Below are calculated energy above the bulk and electron affinity for 11 sheets that contain sulfur. The method throughout is rev-vdW-DF2, and the code is CP2K 2026.2.

| crystal | form | energy above the bulk (J/m²) | electron affinity (eV) |
|---|---|---|---|
| NbS2Cl2 | 2 layers | 0.28 | 4.29 |
| HfPtS4 | 2 layers | 0.28 | 5.31 |
| HfS2 | 4 layers | 0.37 | 5.42 |
| GeSnS4 | 3 layers | 0.37 | 4.85 |
| ZrSnS4 | 2 layers | 0.37 | 6.81 |
| PtSnS4 | 2 layers | 0.38 | 5.08 |
| TiS3 | 2 layers | 0.39 | 5.32 |
| Nb2Sn3S10 | 2 layers | 0.41 | 5.76 |
| ZrHfS4 | 2 layers | 0.43 | 5.54 |
| W2SeS3 | single layer | 0.43 | 3.67 |
| GeS | 2 layers | 0.59 | 3.63 |

Knowing the electron affinity of a crystal here does not tell you much about its energy above the bulk. W2SeS3 and GeS have nearly the same electron affinity, 3.67 eV and 3.63 eV, but clearly different values of the energy above the bulk, 0.43 J/m² and 0.59 J/m².